The table lists the maximum atomic spin moment and maximum gap near the Fermi level of 10 point defects in crystals that contain tellurium. All values were calculated with HSE06 in VASP. Before these calculations, all structures had been relaxed with r2SCAN.

\begin{tabular}{lrrrr}
\hline
crystal & crystal structure & defect & max. spin moment of an atom (μB) & max. gap near the Fermi level (eV) \\
\hline
K2Te & antifluorite & I-doped, cell of 24 atoms & 0.01 & 2.3 \\
ZnTe & wurtzite & 12.5\% Fe & 3.53 & 1.8 \\
ZnCd3Te4 & P-43m & Ga-doped, cell of 32 atoms & 0.12 & 1.0 \\
SiBiTe3 & – & 16.7\% Sn, sheet & 0.18 & 1.0 \\
MgZn6Te2Se5 & R3m & Sb-doped, cell of 42 atoms & 0.43 & 0.7 \\
MnBi2Te4 & – & 12.5\% Sn, sheet & 4.49 & 0.7 \\
ZnCd2Hg3Te3S3 & Cm & Te-on-Hg antisite (site 1 of 2), cell of 36 atoms & 0.00 & 0.6 \\
GeSb2Te4 & – & 12.5\% Pb, sheet & 0.07 & 0.6 \\
MgZn5Te3S3 & P3m1 & Zn-on-Te antisite (site 3 of 3), cell of 36 atoms & 0.23 & 0.3 \\
PtTe2 & – & 12.5\% P, sheet & 0.16 & 0.2 \\
\hline
\end{tabular}

I-doped K2Te has the largest maximum gap near the Fermi level here, 2.3 eV. PtTe2 with 12.5% P has the smallest, 0.2 eV. The maximum gap near the Fermi level and the maximum atomic spin moment show no clear relation in this table.